The values in this table are calculated Debye temperature and bulk modulus for 7 crystals of space group Pna2_1, obtained with MACE-MPA-0 as implemented in MACE 0.3.16.

| crystal | elastic Debye temperature (K) | bulk modulus (GPa) |
|---|---|---|
| WMoC | 453 | 337.6 |
| CrInO3 | 522 | 177.1 |
| ScInO3 | 522 | 162.9 |
| TiZnO3 | 543 | 138.7 |
| ZnP2 | 372 | 74.6 |
| MgSiAs2 | 301 | 65.8 |
| ZnHgSe2 | 183 | 47.6 |

The highest Debye temperature in the table belongs to TiZnO3, at 543 K, and the lowest to ZnHgSe2, at 183 K. Crystals with a higher bulk modulus mostly have a higher Debye temperature as well. Compare WMoC and TiZnO3: the bulk modulus is 337.6 GPa for WMoC and 138.7 GPa for TiZnO3, while the Debye temperature is 453 K and 543 K. So the crystal with the higher bulk modulus here has the lower Debye temperature. The 3 crystals that contain oxygen have a mean Debye temperature of 529 K, the others one of 327 K.